### Calculated elastic constant C12, elastic constant C33, maximum zone-centre phonon frequency without LO shift and density of crystals of space group P4/mmm that contain tungsten

This table holds calculated elastic constant C12, elastic constant C33, maximum zone-centre phonon frequency without LO shift and density for 14 crystals of space group P4/mmm that contain tungsten. The method is MACE-MPA-0, the program MACE.

```
crystal   C12 (GPa)  C33 (GPa)  max. phonon at Γ, no LO shift (cm⁻¹)  density (g/cm³)
WMoO6            43     518.58                                   832              5.4
Al5RuW2         210     273.60                                   329              8.5
TaAl5CuW        175     365.09                                   328              7.9
NiWSi2          226     331.70                                   301              9.7
TiRu2W          146     496.36                                   271             12.4
NbWMo2          269     539.34                                   258             11.8
RuWN2           380     658.42                                   258             12.9
NbWGe4          115     341.76                                   253              9.8
TaWGe4          130     340.77                                   251             11.3
VWGe4            95     277.21                                   228              9.6
TiCo2W          139     261.42                                   227             11.1
TaNbW2          263     461.50                                   221             15.6
CoRu2W          211     399.04                                   193             13.7
Ta2CuW          183     288.36                                   164             15.6
```

The maximum zone-centre phonon frequency without LO shift ranges from 164 cm⁻¹ for Ta2CuW to 832 cm⁻¹ for WMoO6. The maximum zone-centre phonon frequency without LO shift mostly falls as the density rises: a higher density tends to mean a lower maximum zone-centre phonon frequency without LO shift. Exceptions exist. For TiRu2W, the density is 12.4 g/cm³ and the maximum zone-centre phonon frequency without LO shift 271 cm⁻¹, for VWGe4 they are 9.6 g/cm³ and 228 cm⁻¹, so the density of TiRu2W is higher while its maximum zone-centre phonon frequency without LO shift is higher. RuWN2 is a further exception: its density is higher than that of TiCo2W (12.9 g/cm³ against 11.1 g/cm³), yet its maximum zone-centre phonon frequency without LO shift is higher (258 cm⁻¹ against 227 cm⁻¹). In the series VWGe4 228 cm⁻¹, NbWGe4 253 cm⁻¹, TaWGe4 251 cm⁻¹, one element moves down its group, but the maximum zone-centre phonon frequency without LO shift does not change in one direction throughout.